### Computed transverse speed of sound and Young's modulus across crystals that contain sulfur

Table of transverse speed of sound and Young's modulus, calculated with PBEsol in the unnamed code, covering 6 crystals that contain sulfur.

\begin{tabular}{lrr}
\hline
crystal & transverse speed of sound (km/s) & Young's modulus (GPa) \\
\hline
AlGa2Ag3S6 (P31m) & 2.39 & 79.41 \\
MgZnSiS4 (Imma) & 2.94 & 73.18 \\
MgZnCd2S4 (P3m1) & 2.21 & 53.41 \\
Hg5Se2S3 (I-4m2) & 1.39 & 41.36 \\
Hg6Se5S (R3) & 1.33 & 38.74 \\
Ga4SeS3 (Pm) & 1.84 & 35.59 \\
\hline
\end{tabular}

Range of transverse speed of sound: from 1.33 km/s for Hg6Se5S up to 2.94 km/s for MgZnSiS4. Where the Young's modulus is higher, the transverse speed of sound tends to be higher as well. AlGa2Ag3S6 goes against this: its Young's modulus is higher than that of MgZnSiS4 (79.41 GPa against 73.18 GPa), yet its transverse speed of sound of 2.39 km/s is lower than the 2.94 km/s of MgZnSiS4. Averaged over the 3 crystals that contain selenium, the transverse speed of sound is 1.52 km/s. The remaining crystals average 2.51 km/s.